**Calculated electron affinity and ionisation energy for films with (110) faces**

The table lists electron affinity and ionisation energy for 10 films with (110) faces, all calculated with r2SCAN in VASP. These calculations used structures relaxed previously with LDA.

| crystal | crystal structure | film | electron affinity (eV) | ionisation energy (eV) |
|---|---|---|---|---|
| In5Bi2Sb3(110) | – | 11 Å, Bi at the surface | 3.6 | 4.3 |
| Pb5SeS4(110) | I4/mmm | 5.9 Å | 2.6 | 4.3 |
| InSb(110) | zinc blende | 11.4 Å | 3.9 | 4.7 |
| InAlN2(110) | I-42d | 9.9 Å | 4.0 | 5.4 |
| CdO(110) | zinc blende | 3.5 Å | 4.6 | 5.8 |
| ZrSnS4(110) | Imma | 5.1 Å | 4.9 | 6.2 |
| CsTl2Cl3(110) | – | 8 Å, Tl at the surface | 3.5 | 6.3 |
| CsAg2Cl3(110) | – | 8 Å, Ag at the surface | 6.0 | 7.2 |
| HfO2(110) | rutile | 13.5 Å | 3.4 | 7.7 |
| SiO2(110) | C222_1 | 4.3 Å | 2.4 | 8.8 |

In electron affinity, the table spanned 2.4 eV (SiO2(110)) to 6.0 eV (CsAg2Cl3(110)). The ionisation energy and the electron affinity did not follow each other in any clear way here.